# The elastic constant C11, Young's modulus and bulk modulus of crystals that contain cobalt

Calculations with PET-OMat-S in UPET 0.3.1 give the elastic constant C11, Young's modulus and bulk modulus for each of the 13 crystals that contain cobalt in the table.

| crystal | structure | C11 (GPa) | Young's modulus (GPa) | bulk modulus (GPa) |
|---|---|---|---|---|
| Co7W3Mo3 | R3m | 418.8 | 304 | 236 |
| CoPt | NiAs type | 354.9 | 248 | 201 |
| TaCo | CsCl type | 234.8 | 137 | 195 |
| GaCo3N | Pm-3m | 339.1 | 219 | 187 |
| Co6Cu5Ru3 | P3m1 | 311.3 | 213 | 177 |
| Fe3Co2 | I4/mmm | 251.3 | 224 | 177 |
| Ti3Co3SiGe2 | P-62m | 264.9 | 215 | 168 |
| Al3CoNiCu | P3m1 | 271.5 | 163 | 149 |
| MnFeCo9Pt | P3m1 | 286.4 | 200 | 148 |
| GdCo3Ni2 | P6/mmm | 206.4 | 153 | 133 |
| Zn2CoAu | P4/mmm | 152.3 | 110 | 132 |
| ThCoPb | P-62m | 143.5 | 103 | 103 |
| Li4In2CoCu | R3m | 93.8 | 62 | 51 |

As a tendency, a higher Young's modulus goes with a higher elastic constant C11. A few crystals may depart from it. The trend does not hold for Fe3Co2 and Co6Cu5Ru3. Although Fe3Co2 has the higher Young's modulus, 224 GPa compared with 213 GPa, its elastic constant C11 of 251.3 GPa is lower than that of Co6Cu5Ru3, 311.3 GPa. Of the crystals in the table, Co7W3Mo3 has the highest elastic constant C11 (418.8 GPa) and Li4In2CoCu has the lowest elastic constant C11 (93.8 GPa).